# Computed density of states near the Fermi level and Fermi velocity of selected crystals of two elements

For 16 crystals of two elements, the density of states near the Fermi level and Fermi velocity were calculated with VASP at the TPSS level and are given in the table. The geometries were taken from earlier relaxations with r2SCAN. The mean atomic mass is not a result of the calculations. It follows directly from the chemical formula.

```
crystal  structure  DOS within 0.2 eV of the Fermi level (states/eV per atom)  mean Fermi velocity (×10⁵ m/s)  mean atomic mass (u)
NbIr          Pmma                                                        1.0                           4.131                142.56
NbMo          R-3m                                                        0.9                           5.886                 94.43
TiAl        P4/mmm                                                        0.9                           3.775                 37.42
NbHg          Pmma                                                        0.8                           3.256                146.75
AuO2      fluorite                                                        0.8                           3.346                 76.32
NbCd          Pmma                                                        0.8                           3.620                102.66
CrN        WC type                                                        0.7                           3.293                 33.00
FeB           Cmcm                                                        0.7                           3.266                 33.33
AgMo          Cmme                                                        0.6                           5.616                101.91
NbTe     NiAs type                                                        0.5                           4.051                110.25
In3Ag         Cmmm                                                        0.4                          11.352                113.08
PtB           Cmcm                                                        0.4                           5.662                102.95
MgAg          Cmcm                                                        0.3                          11.635                 66.09
CdAu3        Fm-3m                                                        0.3                          13.969                175.83
LiAg          Cmcm                                                        0.3                           9.557                 57.41
Au3Ge        Fm-3m                                                        0.2                          11.394                165.88
```

Of all crystals in the table, CdAu3 has the highest Fermi velocity, at 13.969 ×10⁵ m/s. NbHg has the lowest, at 3.256 ×10⁵ m/s. A higher Fermi velocity usually goes together with a lower density of states near the Fermi level in this table. One exception is NbIr. Its Fermi velocity is higher than that of FeB (4.131 ×10⁵ m/s against 3.266 ×10⁵ m/s), but its density of states near the Fermi level, 1.0 states/eV per atom, is higher than that of FeB, 0.7 states/eV per atom.